## Crystals of space group P6_3/mmc and their computed density of states near the Fermi level and mean nearest-neighbour distance

The table below lists 14 crystals of space group P6_3/mmc together with their density of states near the Fermi level and mean nearest-neighbour distance, all of which were calculated with AM05 in SIESTA 5.4.2.

| crystal | DOS within 0.2 eV of the Fermi level (states/eV per atom) | mean nearest-neighbour distance (Å) |
|---|---|---|
| Cu | 0.30 | 2.507 |
| AlMoN2 | 0.31 | 2.094 |
| PbSbS2 | 0.34 | 2.773 |
| WMoN2 | 0.34 | 2.149 |
| Ta2GaC | 0.37 | 2.322 |
| Zr2S | 0.45 | 2.617 |
| Hf2S | 0.46 | 2.596 |
| NaBi3 | 0.48 | 3.486 |
| Ti2S | 0.70 | 2.443 |
| Zr3Al | 0.81 | 2.996 |
| Sc2Al | 1.22 | 2.888 |
| Sc2In | 1.34 | 2.965 |
| Sc2Tl | 1.41 | 2.971 |
| Sc2Pb | 1.63 | 2.985 |

If we order the crystals by density of states near the Fermi level, we see that those with a higher density of states near the Fermi level mostly also have a larger mean nearest-neighbour distance, though not in every case. Compare Ti2S with PbSbS2: Ti2S has the higher density of states near the Fermi level, 0.70 states/eV per atom against 0.34 states/eV per atom, while its mean nearest-neighbour distance of 2.443 Å is smaller than the 2.773 Å of PbSbS2. The mean nearest-neighbour distance ranges from 2.094 Å for AlMoN2 up to 3.486 Å for NaBi3, so these two crystals mark the smallest and the largest mean nearest-neighbour distance in the table.